Here, 12 point defects in crystals that contain sulfur are listed with their defect formation energy and maximum shift of a host atom. Each value was computed with PBEsol in VASP 6.6.1.

```
crystal     crystal structure                                                     defect  defect formation energy (eV)  max. shift of a host atom (Å)
Mg3ZnS3O                 Amm2                        Mg-on-Zn antisite, cell of 32 atoms                          −1.0                          0.081
Pb5SeS4                  R-3m                  S vacancy (site 2 of 2), cell of 29 atoms                           2.1                          0.090
ZnIn2S4                spinel                        Zn-on-In antisite, cell of 28 atoms                           1.3                          0.104
Cu2ZnSnS4               I-42m                        Cu-on-Sn antisite, cell of 32 atoms                           1.3                          0.180
Zn3Cd3SeS5               P3m1                 Cd vacancy (site 2 of 3), cell of 35 atoms                           3.6                          0.230
Ag3SbS3                   R3c                        Ag-on-Sb antisite, cell of 28 atoms                           1.7                          0.287
Zn2SeS                    R3m  S-on-Zn antisite (next to 1 S and 3 Se), cell of 28 atoms                           3.4                          0.307
Ag3AsS3                   R3c                        Ag-on-As antisite, cell of 28 atoms                           1.6                          0.431
ReTeS                   F-43m                        Te-on-Re antisite, cell of 24 atoms                           3.8                          0.434
KYSO                     Pmm2                          Y-on-K antisite, cell of 32 atoms                          −0.3                          0.448
ZnS                       R3m                  S vacancy (site 3 of 5), cell of 29 atoms                           3.7                          0.530
ZnCo2S4                spinel                           F interstitial, cell of 29 atoms                           0.1                          0.708
```

In this table, the maximum shift of a host atom and the defect formation energy are not clearly related. A similar maximum shift of a host atom does not mean a similar defect formation energy. The Ag-on-As antisite in Ag3AsS3 and the Te-on-Re antisite in ReTeS show this with a maximum shift of a host atom of 0.431 Å and 0.434 Å, but a defect formation energy of 1.6 eV and 3.8 eV. Of all crystals in the table, the Te-on-Re antisite in ReTeS has the highest defect formation energy, at 3.8 eV. The Mg-on-Zn antisite in Mg3ZnS3O has the lowest defect formation energy, at −1.0 eV. I split the table into two groups. The 3 crystals that contain selenium have a mean defect formation energy of 3.0 eV. For the rest, the mean is 1.4 eV.

All defects here carry no charge. The energies refer to atoms exchanged with the pure elements.